### Results for crystals of space group P-3c1: maximum atomic spin moment and lattice parameter c

Here are 9 crystals of space group P-3c1. For each one we give the maximum atomic spin moment and lattice parameter c, calculated with PBE+U in VASP.

```
crystal      max. spin moment of an atom (μB)   c (Å)
Mn2Cr2Sb2O9                               4.6  14.107
Fe2Co2Ru2O9                               4.2  13.827
Zn2Fe2Ir2O9                               4.2  13.848
Mg2Zr2Cr2O9                               2.9  14.221
Mg2Ta2Co2O9                               2.7  14.165
Ta2Co4O9                                  2.7  14.259
Ta2V2Ni2O9                                2.6  14.508
Mg2Nb2Ni2O9                               1.8  14.108
V2Zn2Hg2O9                                0.0  14.835
```

The lattice parameter c and the maximum atomic spin moment mostly move in opposite directions here. Where the lattice parameter c is larger, the maximum atomic spin moment is usually smaller. Take Ta2Co4O9 and Mg2Nb2Ni2O9. The lattice parameter c of Ta2Co4O9 is larger, 14.259 Å against 14.108 Å. But its maximum atomic spin moment is larger, 2.7 μB against 1.8 μB. The largest lattice parameter c belongs to V2Zn2Hg2O9 (14.835 Å). The smallest lattice parameter c belongs to Fe2Co2Ru2O9 (13.827 Å).